**Films that contain nitrogen: calculated ionisation energy, electron affinity and band gap**

Here I collect 10 films that contain nitrogen and give their ionisation energy, electron affinity and band gap, each calculated with PBE+D3(BJ) using VASP 6.6.1. All structures come from an earlier relaxation with PBE.

```
crystal,crystal structure,film,ionisation energy (eV),electron affinity (eV),band gap (eV)
Al3PN2(110),Cmc2_1,15.1 Å,5.7,3.3,2.4
AlN(110),zinc blende,6.2 Å,5.7,3.3,2.4
GaAlN2(010),Cm,7.9 Å,5.7,3.6,2.1
GaN(10-10),wurtzite,5.6 Å,5.7,3.9,1.8
Al2InP2N(010),–,"12 Å, N at the surface",4.8,4.3,0.5
InAlN2(100),Pna2_1,14.4 Å,5.2,4.3,0.9
AlGaPN(11-20),R3m,8.7 Å,4.6,4.4,0.3
InN(11-20),wurtzite,7.2 Å,5.3,4.8,0.5
Ge2N2O(010),Cmc2_1,5.8 Å,6.4,5.0,1.4
Ge3N4(0001),P6_3/m,7.8 Å,5.9,5.2,0.7
```

As a tendency, the electron affinity falls as the band gap rises in this table. The tendency does not hold for Ge2N2O(010) and Al2InP2N(010). The band gap of Ge2N2O(010) is 1.4 eV and that of Al2InP2N(010) is 0.5 eV, but the electron affinity of Ge2N2O(010), 5.0 eV, is larger than the 4.3 eV of Al2InP2N(010).